**Mean nearest-neighbour distance and surface energy of films with (110) faces**

The table below lists the mean nearest-neighbour distance and surface energy of 7 films with (110) faces, all calculated with PBEsol in VASP.

```
crystal       crystal structure    film  mean nearest-neighbour distance (Å)  surface energy (J/m²)
MnCoB4(110)                Pmm2   4.7 Å                                 1.77                    2.7
HfTaB2(110)              P4/mmm   7.0 Å                                 2.30                    2.5
Si(110)                I4_1/amd  11.8 Å                                 2.44                    1.3
LaZn2(110)                 Imma   7.9 Å                                 2.71                    1.2
NbAs2(110)               I4/mmm   4.8 Å                                 2.61                    1.1
YInN2(110)               P4/mmm   7.2 Å                                 2.32                    1.0
MgGaIn2(110)              I-4m2   4.4 Å                                 3.00                    0.7
```

If we compare two crystals, the one with the higher surface energy will in most cases have the smaller mean nearest-neighbour distance. LaZn2(110) and YInN2(110) go against the tendency. Although the surface energy of LaZn2(110) is higher (1.2 J/m² versus 1.0 J/m²), its mean nearest-neighbour distance is larger than that of YInN2(110) (2.71 Å versus 2.32 Å). The mean nearest-neighbour distance ranges from 1.77 Å for MnCoB4(110) up to 3.00 Å for MgGaIn2(110).